**Computed volume per atom and elastic constant C11 in crystals that contain lead**

The table lists 17 crystals that contain lead with their volume per atom and elastic constant C11, all calculated with MACE-MPA-0+D3(BJ) in MACE.

| crystal | structure | volume per atom (Å³) | C11 (GPa) |
|---|---|---|---|
| CsRbPb2Br6 | P4/mmm | 41.7 | 48.5 |
| Mg2PbI6 | R3m | 36.1 | 39.3 |
| SiPbCl6 | P312 | 30.6 | 18.1 |
| MgPbO2 | P4mm | 17.0 | 125.2 |
| Pb2CO2 | I-4m2 | 16.8 | 130.2 |
| ZrPbBi2O6 | R3 | 16.0 | 142.4 |
| SiPbN2 | P3m1 | 15.9 | 191.9 |
| GePbCO | P3m1 | 15.7 | 166.8 |
| Ba2ZrPbO6 | Fm-3m | 15.6 | 244.5 |
| Ba2ZrPbO6 | P4/mmm | 15.6 | 225.3 |
| Sr2SnPbO6 | Fm-3m | 14.6 | 265.7 |
| Sr2HfPbO6 | P4/m | 14.3 | 211.9 |
| HfTiPb2O6 | P4mm | 13.6 | 252.7 |
| HfTiPb2O6 | Fm-3m | 13.2 | 309.9 |
| TiSnPb2O6 | P4/mmm | 13.0 | 288.2 |
| YGaPbO4 | I4mm | 12.9 | 231.5 |
| Ti2SnPbO6 | P4/mmm | 12.2 | 317.4 |

Sorting by elastic constant C11 roughly sorts by volume per atom as well, but in the opposite direction. One case against the tendency: Sr2SnPbO6 has an elastic constant C11 of 265.7 GPa and YGaPbO4 one of 231.5 GPa, but the volume per atom of Sr2SnPbO6 (14.6 Å³) is larger than that of YGaPbO4 (12.9 Å³). Taking only the 13 crystals that contain oxygen, the mean elastic constant C11 comes to 224.0 GPa, against 74.5 GPa for the remaining ones. The elastic constant C11 is highest for Ti2SnPbO6 (317.4 GPa) and lowest for SiPbCl6 (18.1 GPa).